This table covers 10 crystals of four elements. Their maximum zone-centre phonon frequency without LO shift and minimum optical phonon frequency were calculated in UPET 0.3.1 at the PET-OMAD-S level. The mean atomic mass is not a calculated result but follows from the formula.

```
crystal       structure  mean atomic mass (u)  max. phonon at Γ, no LO shift (cm⁻¹)  min. optical phonon at Γ (cm⁻¹)
Ti2TaPd3Ge3        Amm2                    90                                   267                             87.2
ZrTiSi2Ge2         F222                    57                                   380                            116.4
MgZr2BrN3        P4/mmm                    47                                   651                             53.0
Al3In2As3P2         R3m                    60                                   427                             38.7
Mg2Cd4Te3Se3       P3m1                    93                                   283                             19.1
HfTiSiGe           Cmm2                    82                                   358                            -50.2
GaInCu2S4           I-4                    55                                   334                             67.6
Zn3GaPt3Sn         Amm2                   121                                   217                             29.3
Li2AgAuSn2        P-6m2                    93                                   323                             20.6
Ba2NiPtSe6        P-3m1                   100                                   241                             16.5
```

Across the table, maximum zone-centre phonon frequency without LO shift and mean atomic mass mostly move in opposite directions, a higher maximum zone-centre phonon frequency without LO shift usually meaning a lower mean atomic mass. Al3In2As3P2 runs against this trend: its maximum zone-centre phonon frequency without LO shift is higher than that of GaInCu2S4 (427 cm⁻¹ against 334 cm⁻¹), yet its mean atomic mass, at 60 u, is higher than the 55 u of GaInCu2S4. Imaginary phonon frequencies appear in the table as negative numbers. Their presence means this form of the structure is not stable.